The table below lists the minimum optical phonon frequency and maximum zone-centre phonon frequency without LO shift of 10 crystals that contain sulfur, all calculated with AM05 in VASP.

| crystal | min. optical phonon at Γ (cm⁻¹) | max. phonon at Γ, no LO shift (cm⁻¹) |
|---|---|---|
| GeS2 (I-42d) | 86.9 | 396.53 |
| HfSiS (P4/nmm) | 101.2 | 383.98 |
| Li2S (antifluorite) | 323.7 | 375.48 |
| AgGaS2 (I-42d) | 36.2 | 345.76 |
| SrMgS2 (P4/mmm) | -93.6 | 300.33 |
| CdS (wurtzite) | 46.8 | 292.00 |
| GaTlSeS (R3m) | 42.2 | 246.71 |
| CdHgSeS (P3m1) | 30.2 | 244.85 |
| Cd2PbSe2S (P-3m1) | 49.5 | 208.25 |
| GeS (R3m) | 103.3 | 172.54 |

The highest maximum zone-centre phonon frequency without LO shift belongs to GeS2, at 396.53 cm⁻¹. At the other end sits GeS, whose maximum zone-centre phonon frequency without LO shift of 172.54 cm⁻¹ is the lowest in the table. Within this table, knowing the maximum zone-centre phonon frequency without LO shift of a crystal does not help to predict its minimum optical phonon frequency in any clear way. If we average separately, the 3 crystals that contain selenium reach a mean maximum zone-centre phonon frequency without LO shift of 233.27 cm⁻¹, and the rest reach 323.80 cm⁻¹.

Here is a simple rule for reading the table: a negative phonon frequency is really an imaginary one. If such a value appears, the structure is not stable in this form. These results do not tell us which of the crystals can be made. Some of them have only ever existed on paper.